**Crystals of space group Pm-3m: longitudinal speed of sound, bulk modulus, transverse speed of sound and volume per atom**

The table below lists the longitudinal speed of sound, bulk modulus, transverse speed of sound and volume per atom of 16 crystals of space group Pm-3m. All values were calculated with PET-OMAD-S using UPET 0.3.1.

```
crystal   longitudinal speed of sound (km/s)  bulk modulus (GPa)  transverse speed of sound (km/s)  volume per atom (Å³)
NaLi3I4                                3.005                  20                              1.76                 27.68
K4Br3Cl                                3.198                  16                              1.78                 34.04
GePb3Se4                               3.249                  51                              1.73                 26.92
Cu3AgBr4                               3.466                  66                              1.20                 19.63
CaPb3S4                                3.740                  54                              2.07                 25.02
Cd3SnS4                                4.434                  74                              2.32                 20.48
LaRh3B                                 4.906                 162                              2.42                 15.22
Li4BrCl3                               4.932                  34                              2.89                 17.23
Sr4SeO3                                5.101                  64                              3.06                 20.78
LaY3S4                                 5.210                  93                              2.62                 21.46
Ti3PbB                                 5.366                 123                              3.04                 16.05
HfTa3CN3                               5.823                 305                              3.18                 10.76
HfTa3C4                                5.949                 290                              3.36                 11.20
Sc3InC                                 6.586                  99                              4.11                 18.25
Ti3CdC                                 6.697                 147                              3.93                 14.68
NaLi3H4                                8.185                  39                              4.66                  9.66
```

The volume per atom of K4Br3Cl, 34.04 Å³, is the largest in the table, while that of NaLi3H4, 9.66 Å³, is the smallest. If we compare the longitudinal speed of sound with the volume per atom, we see a general tendency for a higher longitudinal speed of sound to come with a smaller volume per atom. An exception is LaY3S4. Its longitudinal speed of sound (5.210 km/s) is higher than that of Cu3AgBr4 (3.466 km/s), while its volume per atom (21.46 Å³) is larger than that of Cu3AgBr4 (19.63 Å³). If we take the 4 crystals that contain carbon, their mean volume per atom is 13.72 Å³. For the remaining crystals it is 21.18 Å³.